Table of transverse speed of sound, formation energy, bulk modulus and Young's modulus for crystals of space group C2/m

The table holds the transverse speed of sound, formation energy, bulk modulus and Young's modulus of 12 crystals of space group C2/m. All values are my own calculations with SevenNet-l3i5, run in SevenNet.

```
crystal,transverse speed of sound (km/s),formation energy (eV/atom),bulk modulus (GPa),Young's modulus (GPa)
HfTiSn2O8,3.7,-2.446,189.7,232.8
Nb8Ag2O21,3.1,-2.251,195.1,150.3
LaScAu2O4,1.8,-2.167,106.7,70.3
Ca2AuO3,2.5,-1.936,80.7,98.2
HfTiN2,3.6,-1.682,274.8,336.5
Sr2AgAuO4,2.1,-1.533,74.3,78.1
Rb8NbGaO8,1.3,-1.438,17.0,17.7
Hf4SiGeN8,2.8,-1.134,200.2,190.6
Bi8TeSe3O8,1.7,-0.964,75.2,69.0
CsSrFe4As4,2.0,-0.390,63.7,66.0
Co4Ir,2.9,0.049,203.8,268.4
CoNi2Rh,3.2,0.074,253.4,262.6
```

Of all entries, HfTiSn2O8 comes out with the highest transverse speed of sound (3.7 km/s), while Rb8NbGaO8 has the lowest (1.3 km/s). As a rule, a higher transverse speed of sound goes with a higher Young's modulus in this table. HfTiSn2O8 does not fit this: its transverse speed of sound is higher than that of Co4Ir (3.7 km/s against 2.9 km/s), yet its Young's modulus is lower (232.8 GPa against 268.4 GPa). Mean transverse speed of sound: 3.4 km/s over the 3 crystals that contain hafnium, 2.3 km/s over the rest.